Maximum atomic spin moment, change in volume per atom and density of states near the Fermi level of point defects in crystals that contain iridium

8 point defects in crystals that contain iridium were calculated with PBE in VASP. The table gives their maximum atomic spin moment, change in volume per atom and density of states near the Fermi level.

```json
[
  {"crystal": "IrRu3O8", "crystal structure": "Pmmm", "defect": "Fe-doped, cell of 24 atoms", "max. spin moment of an atom (μB)": 1.23, "change in volume (%)": -1.79, "DOS within 0.4 eV of the Fermi level (states/eV per atom)": 0.6},
  {"crystal": "Ir2P", "crystal structure": "antifluorite", "defect": "Mn-doped, cell of 24 atoms", "max. spin moment of an atom (μB)": 2.93, "change in volume (%)": -0.23, "DOS within 0.4 eV of the Fermi level (states/eV per atom)": 0.3},
  {"crystal": "AlCoIr2", "crystal structure": "P-3m1", "defect": "Ni-doped, cell of 32 atoms", "max. spin moment of an atom (μB)": 1.77, "change in volume (%)": 0.02, "DOS within 0.4 eV of the Fermi level (states/eV per atom)": 0.8},
  {"crystal": "Cu3Pt2Ir", "crystal structure": "P3m1", "defect": "12.5% Ga", "max. spin moment of an atom (μB)": 0.01, "change in volume (%)": -0.48, "DOS within 0.4 eV of the Fermi level (states/eV per atom)": 0.8},
  {"crystal": "Ir", "crystal structure": "hcp", "defect": "6.25% Mn", "max. spin moment of an atom (μB)": 2.91, "change in volume (%)": -0.93, "DOS within 0.4 eV of the Fermi level (states/eV per atom)": 1.2},
  {"crystal": "Co2NiIr", "crystal structure": "P3m1", "defect": "25% Li", "max. spin moment of an atom (μB)": 1.72, "change in volume (%)": 0.08, "DOS within 0.4 eV of the Fermi level (states/eV per atom)": 1.1},
  {"crystal": "Al2Ir", "crystal structure": "P4/mmm", "defect": "Fe-doped, cell of 24 atoms", "max. spin moment of an atom (μB)": 2.74, "change in volume (%)": -0.47, "DOS within 0.4 eV of the Fermi level (states/eV per atom)": 0.4},
  {"crystal": "Na2IrO3", "crystal structure": "C2/m", "defect": "16.7% Bi", "max. spin moment of an atom (μB)": 0.63, "change in volume (%)": 3.44, "DOS within 0.4 eV of the Fermi level (states/eV per atom)": 0.4}
]
```

Of all entries, Na2IrO3 with 16.7% Bi reaches the largest change in volume per atom (3.44 %), while Fe-doped IrRu3O8 has the smallest (-1.79 %). No clear relation between change in volume per atom and density of states near the Fermi level appears in this table.